For 13 crystals that contain silicon, we report the band gaps as obtained from calculations with LDA, run in the unnamed code. The mean atomic mass is included for reference and comes from the formula, not from the calculations.

```
crystal	structure	mean atomic mass (u)	band gap (eV)
SiO2	P4_2/mnm	20.03	5.81
SiO2	Ima2	20.03	5.67
SiO2	Cm	20.03	5.65
SiO2	P6_422	20.03	5.50
ZnSiN2	Pna2_1	30.37	3.70
Si3N4	Fd-3m	20.04	3.36
ZnSiAs2	I-42d	60.83	0.99
CaFeSi2O6	C2/c	24.81	0.05
TiSi	Cmmm	37.98	0.00
Ti5Si	R32	44.57	0.00
CoSi	P2_13	43.51	0.00
YRh2Si2	I4/mmm	70.18	0.00
YIr2Si2	I4/mmm	105.90	0.00
```

The mean atomic mass hardly separates SiO2 (P4_2/mnm) (20.03 u) from Si3N4 (20.04 u), while the band gap does: 5.81 eV against 3.36 eV. Across the table, crystals with a higher mean atomic mass tend to have a smaller band gap, although the trend is not strict. An example that runs the other way is ZnSiAs2, whose mean atomic mass of 60.83 u is higher than the 37.98 u of TiSi, while its band gap, 0.99 eV, is larger than the 0.00 eV found for TiSi. Averaged over the 5 crystals that contain oxygen, the band gap is 4.54 eV. For the remaining crystals the mean is 1.01 eV.